The distance to the site's neighbours and change in volume per atom of 9 point defects in crystals that contain nitrogen were calculated with revPBE in GPAW, and the results are collected in the following table.

| crystal | crystal structure | defect | mean distance to neighbours (Å) | change in volume (%) |
|---|---|---|---|---|
| HfN | rock salt | 12.5% Zr | 2.31 | 0.2 |
| TiMoN2 | P-6m2 | 25% C, +0.8% biaxial strain in the (0001) plane | 2.17 | 0.3 |
| TaMo3N4 | P-6m2 | 25% C | 2.21 | 1.3 |
| InN | wurtzite | 25% C | 2.24 | 1.9 |
| H4NF | P6_3mc | 12.5% O | 1.19 | 2.7 |
| ZrHfN2 | P4/mmm | 25% Pb, +1% biaxial strain in the (001) plane | 2.44 | 2.8 |
| AlBN2 | P3m1 | 25% C, −1% biaxial strain in the (0001) plane | 1.82 | 2.9 |
| ScAl3N4 | Pm-3m | 25% O | 2.15 | 4.7 |
| Ti4AlN3 | P6_3/mmc | 16.7% As | 2.72 | 7.9 |

The change in volume per atom is largest for Ti4AlN3 with 16.7% As, at 7.9 %, and smallest for HfN with 12.5% Zr, at 0.2 %. In this set of crystals, knowing the change in volume per atom tells us little about the distance to the site's neighbours.